**Calculated volume per atom, Young's modulus, bulk modulus and density of crystals that contain oxygen**

The table below lists the volume per atom, Young's modulus, bulk modulus and density of 9 crystals that contain oxygen, all calculated with rigid-ion Morse in LAMMPS 22 Jul 2025. Whether all of these crystals can actually be made is not something these calculations reveal, and some have so far existed only on paper.

| crystal | volume per atom (Å³) | Young's modulus (GPa) | bulk modulus (GPa) | density (g/cm³) |
|---|---|---|---|---|
| MgZn4O5 (C2/m) | 9.15 | 277.4 | 186 | 6.642 |
| Mg4ZnO5 (I4/m) | 9.43 | 258.1 | 172 | 4.271 |
| Mg3ZnSn2O8 (Pm) | 11.12 | 149.9 | 140 | 5.374 |
| SrNiSi2O6 (C2/c) | 11.74 | 153.2 | 112 | 4.221 |
| MgZn4O5 (I-4) | 11.75 | 100.4 | 145 | 5.171 |
| SrCaSn2O6 (Fm-3m) | 13.21 | 234.3 | 157 | 5.797 |
| Ba3Sn2O7 (I4/mmm) | 15.41 | 150.6 | 117 | 6.836 |
| Ba2SnO4 (I4/mmm) | 16.36 | 125.8 | 101 | 6.631 |
| TiSiO4 (P-3m1) | 19.99 | 95.5 | 107 | 1.937 |

- The highest bulk modulus in the table belongs to MgZn4O5 (C2/m), at 186 GPa, and the lowest to Ba2SnO4, at 101 GPa.
- The bulk modulus and the volume per atom broadly move in opposite directions: the crystals with a higher bulk modulus are, for the most part, those with a smaller volume per atom.
- Compare SrCaSn2O6 with Mg3ZnSn2O8: SrCaSn2O6 has the higher bulk modulus, 157 GPa as against 140 GPa, and yet its volume per atom (13.21 Å³) is larger than that of Mg3ZnSn2O8 (11.12 Å³).